### Computed values for point defects in crystals that contain platinum: change in volume per atom, density of states near the Fermi level and distance to the site's neighbours

This table lists the change in volume per atom, density of states near the Fermi level and distance to the site's neighbours of 13 point defects in crystals that contain platinum. All values were calculated with HSE06 in the unnamed code.

```
crystal,crystal structure,defect,change in volume (%),DOS within 0.4 eV of the Fermi level (states/eV per atom),mean distance to neighbours (Å)
In2Pt,antifluorite,25% Sn,6.6,0.27,2.974
CoPtO2,R-3m,"Zr-doped, cell of 28 atoms",2.3,0.13,2.062
PtTe2,CdI2 type,"Cl-doped, cell of 27 atoms",1.3,0.30,2.745
AlPt3,Cu3Au type,"Au-doped, cell of 32 atoms",0.6,0.47,2.776
Al6Ni3PtRu2,P4/mmm,8.33% Ge,0.5,0.24,2.733
AlPt,P2_13,3.12% Mn,0.5,0.12,2.726
PtSn2,fluorite,"Sb-doped, cell of 24 atoms",0.2,0.31,2.824
InPt7,Fm-3m,"Hg-doped, cell of 32 atoms",0.0,0.80,2.820
MnPt3,Cu3Au type,"Pd-doped, cell of 32 atoms",0.0,0.49,2.769
AgPt3,Cu3Au type,3.7% Ga,-0.1,0.57,2.776
AlCuPt2,P4/mmm,"Si-doped, cell of 32 atoms",-0.2,0.17,2.681
La8Pt5Ir,I-4,6.25% Hf,-0.7,0.63,2.770
Pt2Si,P-62m,16.7% Ni,-2.9,0.16,2.708
```

For Hg-doped InPt7 the density of states near the Fermi level is 0.80 states/eV per atom. No crystal in the table goes above that. For AlPt with 3.12% Mn it is 0.12 states/eV per atom, and none goes below. Now compare distance to the site's neighbours and density of states near the Fermi level. Crystals with a larger distance to the site's neighbours mostly have a higher density of states near the Fermi level as well. This is a tendency, not a strict rule. Here is a case that breaks the rule. In2Pt with 25% Sn has a distance to the site's neighbours of 2.974 Å, La8Pt5Ir with 6.25% Hf one of 2.770 Å. So the distance to the site's neighbours is larger for In2Pt with 25% Sn. Its density of states near the Fermi level is 0.27 states/eV per atom, though, and that is lower than 0.63 states/eV per atom for La8Pt5Ir with 6.25% Hf.